Below are 9 crystals that contain zinc with their maximum zone-centre phonon frequency without LO shift, band gap and minimum optical phonon frequency, each calculated with LDA using CP2K.

```
crystal	max. phonon at Γ, no LO shift (cm⁻¹)	band gap (eV)	min. optical phonon at Γ (cm⁻¹)
Ca3ZnO4 (R-3m)	559	3.40	80.16
Zn2TeS (P3m1)	312	0.17	47.54
Zn2TeSe (R3m)	223	0.48	47.43
ZnCd3Se4 (P-43m)	207	0.54	41.84
ZnSnSe2 (R3m)	251	0.23	37.69
HgZnTe2 (P-4m2)	181	0.22	32.01
ZnPbSe2 (P3m1)	228	0.30	20.91
ZnSnTeSe (P4/mmm)	130	0.00	-95.85
Zn2PH (P-6m2)	645	0.00	-427.66
```

On the whole, a larger band gap goes with a higher minimum optical phonon frequency, but not in every case. One exception is ZnPbSe2, with a band gap of 0.30 eV and a minimum optical phonon frequency of 20.91 cm⁻¹, compared with Zn2TeS, with a band gap of 0.17 eV and a minimum optical phonon frequency of 47.54 cm⁻¹. Its band gap is larger, but its minimum optical phonon frequency is lower.

A word on reading the phonon table: frequencies are imaginary wherever a negative number is shown, and that tells us the structure is unstable in this form.